The density and volume per atom of crystals of the CsCl type

The values in the table were not taken from experiment but calculated with revPBE+D4 in VASP: they gave the density and volume per atom of 10 crystals of the CsCl type. The mean atomic mass needed no calculation of the kind described above, since it followed from the formula alone.

```
crystal,mean atomic mass (u),density (g/cm³),volume per atom (Å³)
SiO,22.04,3.4,10.76
AlNi,42.84,6.1,11.59
PbSe,143.09,9.2,25.81
PbTe,167.40,8.6,32.44
WS,107.95,13.7,13.12
InPd,110.62,10.5,17.45
AlFe,41.41,6.0,11.46
AlRu,64.03,8.1,13.12
NaCl,29.22,2.3,21.54
SnTe,123.16,7.5,27.09
```

The table showed a tendency for the mean atomic mass to be higher in crystals whose density was higher. For WS compared with PbTe, the tendency was reversed. The density was 13.7 g/cm³ against 8.6 g/cm³, while the mean atomic mass was 107.95 u against 167.40 u, so WS had the higher density and still the lower mean atomic mass. Although the atoms of PbTe were heavier on average, PbTe had the lower density. This followed from the volume per atom, 32.44 Å³ for PbTe and 13.12 Å³ for WS. Density is mean atomic mass over volume per atom, and the difference in volume outweighed the difference in mass. The highest density in the table belonged to WS, at 13.7 g/cm³, while NaCl had the lowest density, at 2.3 g/cm³.